## Crystals of space group P3m1 that contain nitrogen: band gap and mean nearest-neighbour distance

For 8 crystals of space group P3m1 that contain nitrogen, the band gap and mean nearest-neighbour distance given below were calculated at the r2SCAN+D3(BJ) level using the unnamed code. The mean atomic mass requires no calculation beyond the formula and is given for reference. It should be borne in mind that such calculations do not show whether every crystal listed can be synthesised. Some are known only as computed structures.

\begin{tabular}{lrrr}
\hline
crystal & band gap (eV) & mean atomic mass (u) & mean nearest-neighbour distance (Å) \\
\hline
YScInN3 & 1.5 & 48.5 & 2.31 \\
Al4SbN3 & 0.0 & 34.0 & 2.06 \\
AlGa2As2N & 0.0 & 55.0 & 2.19 \\
YScGaN3 & 1.2 & 40.9 & 2.24 \\
Ga7InN8 & 1.9 & 44.7 & 1.95 \\
Al4PN3 & 0.0 & 22.6 & 1.97 \\
TiTaNb2N4 & 0.0 & 58.8 & 2.17 \\
YScAlN3 & 0.7 & 33.8 & 2.21 \\
\hline
\end{tabular}

Within this set, the band gap shows no consistent dependence on the mean nearest-neighbour distance.